Crystals of space group Pmmm: volume per atom, maximum zone-centre phonon frequency without LO shift and bulk modulus

For 17 crystals of space group Pmmm, the volume per atom, maximum zone-centre phonon frequency without LO shift and bulk modulus were calculated with SevenNet-0 in SevenNet 0.13.0 and are given in the table.

```
crystal    volume per atom (Å³)  max. phonon at Γ, no LO shift (cm⁻¹)  bulk modulus (GPa)
IrRu2MoO8                11.171                                   648               253.6
FeCoPdIr                 13.103                                   192               156.0
TiIrRu2O8                10.880                                   711               232.7
Ti2INF2                  15.767                                   529               101.6
FeNiAuPt                 14.154                                   167               182.9
Fe2CoNi5                 11.054                                   281               168.5
Zr2SiSnO8                11.832                                   804               209.5
ZrNbO4                   12.829                                   627               199.7
MnCoNi5Au                11.832                                   247               184.3
MgTiB4                    8.900                                   842               201.8
Ti2SiSnO8                10.616                                   814               216.5
MnFeCo5Pt                11.593                                   214               163.2
FeCoPtRh                 13.177                                   188               165.4
Hf2SiSnO8                11.537                                   820               223.4
Fe2Ni5Rh                 11.511                                   277               174.4
MnInNiRh                 14.970                                   221               143.4
Fe2Co3Ni3                10.972                                   261               155.0
```

A bulk modulus of 253.6 GPa is calculated for IrRu2MoO8, the highest value in the table. The lowest, 101.6 GPa, belongs to Ti2INF2. Where the bulk modulus is higher, the maximum zone-centre phonon frequency without LO shift is usually higher too. An exception is FeNiAuPt: its bulk modulus is higher than that of Ti2INF2 (182.9 GPa against 101.6 GPa), yet its maximum zone-centre phonon frequency without LO shift is lower (167 cm⁻¹ against 529 cm⁻¹). A further exception is found for IrRu2MoO8 and MgTiB4: the bulk modulus of IrRu2MoO8 is higher (253.6 GPa against 201.8 GPa), yet its maximum zone-centre phonon frequency without LO shift is lower than that of MgTiB4 (648 cm⁻¹ against 842 cm⁻¹). The bulk modulus does not change monotonically in the series Ti2SiSnO8 216.5 GPa, Zr2SiSnO8 209.5 GPa, Hf2SiSnO8 223.4 GPa, although only one element is replaced down its group. Averaged over the 6 crystals that contain oxygen, the bulk modulus is 222.6 GPa. Over the other crystals it is 163.3 GPa.